**Calculated density of states near the Fermi level, surface energy and mean nearest-neighbour distance for films with (10-10) faces**

The following density of states near the Fermi level, surface energy and mean nearest-neighbour distance values were obtained from VASP 6.6.1 calculations with PBE. The set comprised 13 films with (10-10) faces.

| crystal | crystal structure | film | DOS within 0.2 eV of the Fermi level (states/eV per atom) | surface energy (J/m²) | mean nearest-neighbour distance (Å) |
|---|---|---|---|---|---|
| CuAuSb2(10-10) | P-3m1 | 3.8 Å | 0.253 | 0.251 | 2.67 |
| WC(10-10) | NiAs type | 7.6 Å | 0.332 | 2.491 | 2.15 |
| AlCu(10-10) | R-3m | 4.8 Å | 0.386 | 0.992 | 2.49 |
| Al(10-10) | P6_3/mmc | 9.9 Å | 0.437 | 0.862 | 2.83 |
| NbN(10-10) | NiAs type | 7.7 Å | 0.472 | 2.148 | 2.16 |
| TiAlC2(10-10) | R-3m | 4.4 Å | 0.484 | 2.283 | 1.87 |
| V3CN2(10-10) | P-3m1 | 5.1 Å | 0.593 | 2.025 | 1.87 |
| Re2N(10-10) | P6_3/mmc | 7.4 Å | 0.619 | 1.970 | 2.13 |
| Zr2AlN(10-10) | P6_3/mmc | 11.3 Å | 0.663 | 2.163 | 2.40 |
| ZnNiSn2(10-10) | P-3m1 | 7.3 Å | 0.666 | 0.769 | 2.56 |
| Mo2N(10-10) | P6_3/mmc | 7.5 Å | 0.683 | 2.590 | 2.12 |
| MnNiTe2(10-10) | P-3m1 | 3.5 Å | 0.698 | 0.401 | 2.68 |
| NiCuTe2(10-10) | P-3m1 | 3.6 Å | 0.742 | 0.390 | 2.62 |

NiCuTe2(10-10) came out with the highest density of states near the Fermi level, 0.742 states/eV per atom. At the other end, CuAuSb2(10-10) gave 0.253 states/eV per atom. The surface energy and the density of states near the Fermi level appeared unrelated for this set.